# Band gaps of crystals that contain bromine: calculated values

Scope: 9 crystals that contain bromine. Quantities: band gaps. Method: PBE+D3, run in GPAW. Before these calculations, all structures had been relaxed with PBE+D3(BJ). Mean atomic mass is derived from the formula, not from the calculations.

| crystal | mean atomic mass (u) | band gap (eV) |
|---|---|---|
| BeBrCl (Ima2) | 41.46 | 5.91 |
| BeBr2 (Ibam) | 56.27 | 5.37 |
| Zn2PBr (R3m) | 60.41 | 0.00 |
| LiAsBr4 (C2/m) | 66.91 | 1.93 |
| Mg2SnBr6 (C2/m) | 71.86 | 2.74 |
| AuSbBr2F2 (P4mm) | 86.09 | 0.00 |
| HgPBr (Cm) | 103.82 | 0.00 |
| BiSBr (Pnma) | 106.98 | 1.90 |
| Au2IBr (Amm2) | 150.19 | 0.00 |

Sorting by mean atomic mass shows a tendency: a higher mean atomic mass is usually paired with a smaller band gap. Compare BiSBr and Zn2PBr. The mean atomic mass is 106.98 u for BiSBr and 60.41 u for Zn2PBr, and the band gap is 1.90 eV for BiSBr and 0.00 eV for Zn2PBr. The crystal with the higher mean atomic mass thus has the larger band gap, against the tendency.

Calculated with PBE+D3, band gaps usually come out below the measured values.